# Computed density of states near the Fermi level, maximum atomic spin moment and mean nearest-neighbour distance across crystals of space group P2/m

The table lists the density of states near the Fermi level, maximum atomic spin moment and mean nearest-neighbour distance of 6 crystals of space group P2/m, calculated with LDA in SIESTA.

| crystal | DOS within 0.2 eV of the Fermi level (states/eV per atom) | max. spin moment of an atom (μB) | mean nearest-neighbour distance (Å) |
|---|---|---|---|
| Co2CuAg3 | 0.94 | 1.644 | 2.535 |
| MnGaSe2Cl | 0.29 | 4.271 | 2.508 |
| CoNi2Cu | 1.31 | 1.463 | 2.409 |
| MnCr3Te4 | 0.75 | 3.479 | 2.733 |
| MnGaSe2Br | 0.31 | 4.199 | 2.522 |
| MnGaSe2I | 0.42 | 4.011 | 2.541 |

The order by maximum atomic spin moment is the exact reverse of the order by density of states near the Fermi level.